# Crystals of space group P-6m2 that contain sulfur: densities of states near the Fermi level

In this section we look at 15 crystals of space group P-6m2 that contain sulfur, whose densities of states near the Fermi level were calculated with r2SCAN+rVV10 in VASP and are given in the table below. All crystal structures had first been relaxed with PBE+D3(BJ), and the calculations were then carried out on those structures. The column for the mean atomic mass requires no calculation, as it is given by the formula of each crystal.

| crystal | DOS within 0.2 eV of the Fermi level (states/eV per atom) | mean atomic mass (u) |
|---|---|---|
| NbGaS4 | 0.982 | 48.5 |
| VReS4 | 0.892 | 60.9 |
| NbSeS | 0.868 | 68.0 |
| ReWS4 | 0.565 | 83.0 |
| ZrReS4 | 0.545 | 67.6 |
| NbVS4 | 0.534 | 45.3 |
| PtMoTe2S2 | 0.528 | 101.7 |
| TiReSe2S2 | 0.524 | 76.0 |
| NbNiS4 | 0.509 | 46.6 |
| NbMoSe2S2 | 0.430 | 68.5 |
| TaMoSe2S2 | 0.422 | 83.2 |
| NbWS4 | 0.406 | 67.5 |
| TaWS4 | 0.371 | 82.2 |
| GaAuS2 | 0.262 | 82.7 |
| VCrS4 | 0.144 | 38.5 |

Comparing the density of states near the Fermi level with the mean atomic mass, we find no clear pattern connecting the two for these crystals. The crystals NbVS4 and PtMoTe2S2 have nearly the same density of states near the Fermi level, 0.534 states/eV per atom and 0.528 states/eV per atom, yet their mean atomic mass differs clearly, at 45.3 u for NbVS4 and 101.7 u for PtMoTe2S2.